Computed band gaps of crystals of space group P-42m

The table below covers 11 crystals of space group P-42m. Its columns give the band gaps. None of these values was measured. They come from SCAN calculations in VASP. Before these calculations, the structures had been relaxed with PBEsol. Mean atomic mass comes straight from the chemical formula, not from the calculations. Calculations like these do not tell us whether all of these crystals can be made. Some exist only on paper.

| crystal | mean atomic mass (u) | band gap (eV) |
|---|---|---|
| SiGeSn2Te8 | 113.24 | 0.0 |
| MgCdCu4Sn2S8 | 55.30 | 0.4 |
| Al2GaInN4 | 36.82 | 2.3 |
| Zr3HfO8 | 48.35 | 4.7 |
| Al2GaSbN4 | 37.68 | 0.0 |
| ZrHf2TiO8 | 52.01 | 3.8 |
| Si14SnPb | 44.94 | 0.1 |
| AlGa2SbN4 | 43.03 | 0.0 |
| Si14SnC | 32.74 | 0.3 |
| ScAlGa2N4 | 33.43 | 3.0 |
| Si14GeSn | 36.53 | 0.5 |

Among the crystals that contain tin, 5 in all, the mean band gap is 0.3 eV. Among the others it is 2.3 eV. There is no clear link between the band gap and the mean atomic mass here.